## Crystals of space group P4/mmm: shear modulus, elastic constant C33 and elastic constant C44

For 9 crystals of space group P4/mmm, the table gives shear modulus, elastic constant C33 and elastic constant C44 as calculated with PET-OMat-S in UPET.

```
crystal   shear modulus (GPa)  C33 (GPa)  C44 (GPa)
TaAl2Rh                    67     237.68      92.02
InAu2Pd                    26     147.39      33.81
TiAgIr2                   104     303.78     134.40
In4AgAu                    17      64.83      20.04
Mg2ZnPd                    27      75.33      53.39
Ga2Cu                      18      98.92      19.06
Fe3Pd2Pt                   80     252.85     101.10
LaPd2As2                   26     143.98      12.14
Ti2MnFe                    74     317.20      57.21
```

The elastic constant C44 and the shear modulus tend to rise together: a crystal whose elastic constant C44 is higher usually has a higher shear modulus. Against the trend, the shear modulus of In4AgAu (17 GPa) is lower than that of LaPd2As2 (26 GPa), even though the elastic constant C44 of In4AgAu is higher, 20.04 GPa against 12.14 GPa. With 104 GPa, TiAgIr2 has the highest shear modulus in the table, while In4AgAu has the lowest, 17 GPa.